## Calculated surface energy, work function and density of states near the Fermi level for films that contain magnesium

We ran LDA calculations in Quantum ESPRESSO for 6 films that contain magnesium. The table shows the resulting surface energy, work function and density of states near the Fermi level.

| crystal | crystal structure | film | surface energy (J/m²) | work function (eV) | DOS within 0.2 eV of the Fermi level (states/eV per atom) |
|---|---|---|---|---|---|
| MgCuO2(001) | I4_1/amd | 6.8 Å | 0.608 | 4.8 | 0.4 |
| Mg2Sn(10-10) | P-62m | 19.4 Å | 0.632 | 3.8 | 0.4 |
| Mg3Sn(0001) | P6_3/mmc | 7.7 Å | 0.581 | 3.8 | 0.6 |
| LiMg2Sn(010) | Cm | 4.9 Å | 0.694 | 3.6 | 0.5 |
| LaMgSi(110) | I4_1md | 4.6 Å | 1.103 | 3.5 | 0.8 |
| SrMgScCd(110) | P4mm | 7.8 Å | 0.820 | 3.3 | 1.2 |

Among the entries, 3 contain tin. Their density of states near the Fermi level averages 0.5 states/eV per atom, while the other crystals average 0.8 states/eV per atom. On the whole, the work function is smaller in crystals whose density of states near the Fermi level is higher. An example against the trend: Mg3Sn(0001) has a density of states near the Fermi level of 0.6 states/eV per atom, LiMg2Sn(010) one of 0.5 states/eV per atom. The work function of Mg3Sn(0001) is 3.8 eV, which is larger than 3.6 eV for LiMg2Sn(010).